The maximum gap near the Fermi level and substitution energy of phosphorus-doped crystals

For 8 phosphorus-doped crystals, the maximum gap near the Fermi level and substitution energy were calculated with r2SCAN+D3(BJ) in GPAW, and the results are collected in the following table.

```
crystal   crystal structure                     defect  max. gap near the Fermi level (eV)  substitution energy (eV)
HfS2              CdI2 type  P-doped, cell of 27 atoms                                0.97                     3.059
PtSn2S6                C2/m  P-doped, cell of 27 atoms                                0.97                     2.062
SnSe2             CdI2 type  P-doped, cell of 27 atoms                                0.62                     2.026
WMoS4                   R3m  P-doped, cell of 24 atoms                                0.63                     1.826
Sb2TeSe2                R3m  P-doped, cell of 35 atoms                                0.33                     0.942
Hf2Se3S               P-3m1  P-doped, cell of 36 atoms                                0.73                     2.781
Se                   P3_221  P-doped, cell of 27 atoms                                0.53                     0.644
Sn2SeS3                P3m1  P-doped, cell of 24 atoms                                0.71                     2.050
```

The substitution energy tends to be higher where the maximum gap near the Fermi level is larger. An exception is provided by P-doped PtSn2S6 and P-doped Hf2Se3S. The maximum gap near the Fermi level is larger for P-doped PtSn2S6, at 0.97 eV compared with 0.73 eV, yet the substitution energy of P-doped PtSn2S6 is lower, at 2.062 eV compared with 2.781 eV.